We now look at 9 crystals that contain selenium. Their mean nearest-neighbour distance and band gap, as given below, come from r2SCAN+rVV10+SOC calculations carried out in the unnamed code.

| crystal | mean nearest-neighbour distance (Å) | band gap (eV) |
|---|---|---|
| WSe2 (P6_3/mmc) | 2.53 | 1.04 |
| InSe (P6_3/mmc) | 2.64 | 0.84 |
| Cd3Te2Se (I-4m2) | 2.74 | 0.77 |
| PbSe (Cmcm) | 2.79 | 0.75 |
| Zn4PbSe5 (R3m) | 2.49 | 0.58 |
| HgPbSe2 (P-4m2) | 2.74 | 0.22 |
| HgSe (zinc blende) | 2.65 | 0.00 |
| PtSe2 (CdI2 type) | 2.51 | 0.00 |
| HgPb3Se4 (P-43m) | 2.78 | 0.00 |

The mean band gap is 0.07 eV among the 3 crystals that contain mercury and 0.66 eV among the rest. The mean nearest-neighbour distance does not follow the band gap in any clear way across this table.